Palladium-doped crystals, calculated density of states near the Fermi level and substitution energy

All values in this table were calculated with r2SCAN, using VASP. It covers the density of states near the Fermi level and substitution energy of 9 palladium-doped crystals.

\begin{tabular}{lrrrr}
\hline
crystal & crystal structure & defect & DOS within 0.4 eV of the Fermi level (states/eV per atom) & substitution energy (eV) \\
\hline
BaPtSi3 & I4mm & Pd-doped, cell of 25 atoms & 0.31 & 0.7 \\
ThIr3B2 & P6/mmm & Pd-doped, cell of 36 atoms & 0.35 & 0.6 \\
NaPt3B & P6/mmm & Pd-doped, cell of 30 atoms & 0.27 & 0.2 \\
Pt5Rh & P4/mmm & Pd-doped, cell of 54 atoms & 1.47 & 0.1 \\
NiAs2 & Pnnm & Pd-doped, cell of 24 atoms & 0.34 & 0.0 \\
AgPt3 & Cu3Au type & Pd-doped, cell of 32 atoms & 0.81 & -0.1 \\
Fe & bcc & Pd-doped, cell of 32 atoms & 0.71 & -0.3 \\
ZrAu2 & I4/mmm & Pd-doped, cell of 27 atoms & 0.47 & -0.7 \\
Li2AgSn & F-43m & Pd-doped, cell of 32 atoms & 0.27 & -0.8 \\
\hline
\end{tabular}

The density of states near the Fermi level and the substitution energy appeared unrelated for this set. Only neutral defects were considered. The energies given assumed that atoms were exchanged with the pure elements.